We calculated the gap between filled and empty levels and maximum atomic spin moment of 11 lead-doped crystals with r2SCAN as implemented in GPAW 26.7.0, and the table that follows reports the values obtained.

```
crystal    crystal structure                      defect  gap between filled and empty levels (eV)  max. spin moment of an atom (μB)
InAlN2                  P3m1  Pb-doped, cell of 36 atoms                                      0.00                               0.1
YScInN3                 P3m1  Pb-doped, cell of 24 atoms                                      0.00                               0.2
K2NaAlF6               Fm-3m  Pb-doped, cell of 40 atoms                                      0.00                               0.2
Ga2S3                   P6_1  Pb-doped, cell of 30 atoms                                      0.26                               0.2
ScBiO3                   R3c  Pb-doped, cell of 30 atoms                                      0.38                               0.2
NaHF2                   R-3m  Pb-doped, cell of 32 atoms                                      0.98                               0.2
Ga2TeS2               I4_1md  Pb-doped, cell of 30 atoms                                      0.36                               0.2
Sc2Si2O7                C2/m  Pb-doped, cell of 33 atoms                                      0.51                               0.2
Al2O3                   C2/m  Pb-doped, cell of 30 atoms                                      0.30                               0.3
Cr2CdSe4              spinel  Pb-doped, cell of 28 atoms                                      0.00                               2.9
AlFeBi2O6                 R3  Pb-doped, cell of 40 atoms                                      0.00                               4.1
```

Averaged over the 4 crystals that contain aluminium, the gap between filled and empty levels comes to 0.07 eV, compared with 0.36 eV for the others. In the present set, the maximum atomic spin moment varies without any clear dependence on the gap between filled and empty levels.